### Minimum optical phonon frequency and density of states near the Fermi level across crystals that contain cadmium

We calculated minimum optical phonon frequency and density of states near the Fermi level for 10 crystals that contain cadmium with r2SCAN, using GPAW 26.7.0. The table gives the results.

```
crystal                min. optical phonon at Γ (cm⁻¹)  DOS within 0.2 eV of the Fermi level (states/eV per atom)
CdCo (P6/mmm)                                   -32.34                                                      0.600
ZnCd2Ge (F-43m)                                  32.35                                                      0.305
Li2CdSn (Heusler)                                75.21                                                      0.326
ZnCd (Fd-3m)                                     78.00                                                      0.337
Hf2Cd (I4/mmm)                                   85.46                                                      0.548
CdAg2Au (Heusler)                                93.54                                                      0.273
LiCdPd2 (Heusler)                               121.10                                                      0.183
LiMgCd (half-Heusler)                           132.76                                                      0.483
Li2CdIr (F-43m)                                 137.24                                                      0.321
Li2MgCd (F-43m)                                 158.32                                                      0.352
```

The highest density of states near the Fermi level is found for CdCo and the lowest density of states near the Fermi level for LiCdPd2, at 0.600 states/eV per atom and 0.183 states/eV per atom. Across these crystals, the minimum optical phonon frequency gives no clear indication of the density of states near the Fermi level.

Negative frequencies in the table denote imaginary modes, so the structure is not stable in this form.